# Maximum atomic spin moment, mean nearest-neighbour distance and density of states near the Fermi level for crystals of space group P3m1

For 11 crystals of space group P3m1, the maximum atomic spin moment, mean nearest-neighbour distance and density of states near the Fermi level were calculated in VASP 6.6.1 with PBE. The results are tabulated here.

| crystal | max. spin moment of an atom (μB) | mean nearest-neighbour distance (Å) | DOS within 0.2 eV of the Fermi level (states/eV per atom) |
|---|---|---|---|
| HfTa2CrN4 | 1.79 | 1.979 | 0.5 |
| TiSiSnC | 0.17 | 2.105 | 0.8 |
| Co7SiGe | 1.57 | 2.371 | 1.1 |
| MnCoPI | 3.72 | 2.396 | 0.7 |
| MnCoNi | 2.38 | 2.410 | 1.7 |
| Fe2Co7Pd | 2.46 | 2.476 | 1.1 |
| Co3Ni2Pd | 1.82 | 2.478 | 1.1 |
| FeNi | 2.54 | 2.502 | 0.9 |
| FeNi2Pt | 2.76 | 2.530 | 1.2 |
| InCoAu2Sb | 1.65 | 2.745 | 1.0 |
| Mn2Zn2Te3Se | 4.20 | 2.819 | 0.4 |

The maximum atomic spin moment and the density of states near the Fermi level show no consistent connection here.